Computed formation energy, density and volume per atom for a set of crystals that contain phosphorus

The formation energy, density and volume per atom shown for these 11 crystals that contain phosphorus are calculated values, obtained with PBEsol in CP2K. Mean atomic masses are fixed by the formula alone and are not outputs of the calculations.

\begin{tabular}{lrrrrr}
\hline
crystal & structure & mean atomic mass (u) & formation energy (eV/atom) & density (g/cm³) & volume per atom (Å³) \\
\hline
In5Sb3AsP & R3m & 105 & -0.0580 & 5.4 & 32.1 \\
GaIn3P4 & P-43m & 67 & -0.2782 & 4.6 & 24.3 \\
BaPd2SbP & P4mm & 101 & -0.6637 & 7.2 & 23.1 \\
Al3In2P5 & R3m & 47 & -0.4177 & 3.4 & 22.7 \\
Ga3As2P & Cc & 65 & -0.3443 & 4.9 & 22.2 \\
Hf2P2S & P-3m1 & 90 & -0.9355 & 8.1 & 18.4 \\
Li2Ta2P3Cl3 & Amm2 & 58 & -0.6523 & 5.3 & 18.0 \\
NaP & P4/mmm & 27 & -0.0784 & 2.6 & 17.2 \\
NiP & Pbca & 45 & -0.5257 & 6.0 & 12.4 \\
YPO4 & I4\_1/amd & 31 & -3.0489 & 4.3 & 12.0 \\
Al2B2PN3 & Amm2 & 19 & -0.5461 & 3.1 & 10.0 \\
\hline
\end{tabular}

Across the table, densities run from 2.6 g/cm³ for NaP to 8.1 g/cm³ for Hf2P2S. Where the mean atomic mass is higher, the density is usually higher too. The rule does not hold for every pair. GaIn3P4 has a higher mean atomic mass than NiP (67 u against 45 u), yet a lower density (4.6 g/cm³ against 6.0 g/cm³). Although its atoms are heavier, GaIn3P4 is less dense than NiP. Its volume per atom of 24.3 Å³, against 12.4 Å³ for NiP, accounts for this fully, since density is mean atomic mass over volume per atom.